The net spin moments per atom of crystals that contain palladium

The table below lists the net spin moments per atom of 13 crystals that contain palladium, calculated with PBEsol in Quantum ESPRESSO 7.5. All crystal structures had first been relaxed with PBE, and the calculations were then carried out on those structures. The mean atomic mass listed in the table follows from the formula of each crystal and does not depend on the calculations. Whether all of these crystals can be made is not something calculations of this kind reveal, and some exist only on paper.

\begin{tabular}{lrrr}
\hline
crystal & structure & net moment per atom (μB) & mean atomic mass (u) \\
\hline
NiPdPt2 & Pmmm & 0.426 & 139 \\
MnFePd9Pt & P3m1 & 0.846 & 105 \\
MnPd2Sb & Pm-3m & 1.085 & 97 \\
MnPd2Sb & Heusler & 1.088 & 97 \\
MnPd3 & I4/mmm & 1.166 & 94 \\
Fe2CoNi2Pd2Pt & Pmmm & 1.306 & 87 \\
Ni9PdPt2 & Cmmm & 0.645 & 85 \\
CoPd & Fd-3m & 1.081 & 83 \\
FePd & CsCl type & 1.720 & 81 \\
Fe2Pd & I4/mmm & 1.970 & 73 \\
Ni3Pd & P-6m2 & 0.620 & 71 \\
TiFe2Pd & P4mm & 1.093 & 66 \\
Cu6PdRuN2 & P4/mmm & 0.167 & 62 \\
\hline
\end{tabular}

The net spin moment per atom is largest for Fe2Pd, where it reaches 1.970 μB, and smallest for Cu6PdRuN2, where it comes to 0.167 μB. Comparing the net spin moment per atom with the mean atomic mass, we find no clear pattern connecting the two for these crystals. For the 5 crystals that contain iron, the mean net spin moment per atom is 1.387 μB, and for all the others it is 0.785 μB.